Crystals of space group Fm-3m that contain chlorine compared by lattice parameter a and minimum direct gap

The following table collects calculated lattice parameter a and minimum direct gap for 7 crystals of space group Fm-3m that contain chlorine. We obtain them with TPSS in VASP 6.6.1. Unlike the other columns, the mean atomic mass comes from the formula alone, not from the calculations.

```
crystal,a (Å),minimum direct gap (eV),mean atomic mass (u)
K2PtCl6,10.092,2.07,54.0
Cs2PtCl6,10.666,2.27,74.8
Rb2AgSbCl6,10.740,2.46,61.3
Cs2GeCl6,10.612,2.53,61.2
Na2SnCl6,10.013,2.64,41.9
Rb2AgBiCl6,10.854,2.89,70.0
Cs2HfCl6,10.852,4.44,73.0
```

The mean atomic mass and the lattice parameter a tend to rise together: a higher mean atomic mass usually comes with a larger lattice parameter a. The tendency does not hold for Cs2PtCl6 and Rb2AgBiCl6. Although Cs2PtCl6 has a higher mean atomic mass (74.8 u against 70.0 u), its lattice parameter a is smaller than that of Rb2AgBiCl6 (10.666 Å against 10.854 Å).